Calculated values of density of states near the Fermi level and work function for 14 films with (111) faces follow. All runs used PBEsol in GPAW. All calculations use structures relaxed earlier with PBE.

| crystal | crystal structure | film | DOS within 0.2 eV of the Fermi level (states/eV per atom) | work function (eV) |
|---|---|---|---|---|
| Au3Pt2(111) | – | 12 Å, Pt at the surface | 0.59 | 5.852 |
| Mo(111) | bcc | 12.8 Å | 0.86 | 4.063 |
| NiSi2(111) | fluorite | 6.3 Å | 0.44 | 4.630 |
| Cu2Au3(111) | – | 12 Å, Cu at the surface | 0.33 | 4.490 |
| CeSn3(111) | – | 8 Å, Ce at the surface | 2.00 | 3.948 |
| Ag(111) | fcc | 4.8 Å | 0.31 | 4.714 |
| Al3Ni(111) | Cu3Au type | 11.1 Å | 0.39 | 4.145 |
| LaScPt6(111) | – | 9 Å, La at the surface | 0.89 | 3.145 |
| ScPt3(111) | – | 9 Å, Sc at the surface | 0.97 | 4.953 |
| Ta(111) | – | 10 Å, Ta at the surface | 1.25 | 3.909 |
| Zr9AlTl2(111) | – | 8 Å, Tl at the surface | 1.67 | 4.168 |
| Fe(111) | bcc | 10.6 Å | 1.19 | 4.016 |
| Pd(111) | fcc | 6.8 Å | 2.53 | 5.347 |
| MgCd3(111) | – | 10 Å, Cd at the surface | 0.44 | 4.050 |

Across these entries, density of states near the Fermi level and work function vary without a clear connection. The largest work function belongs to Au3Pt2(111), the smallest to LaScPt6(111).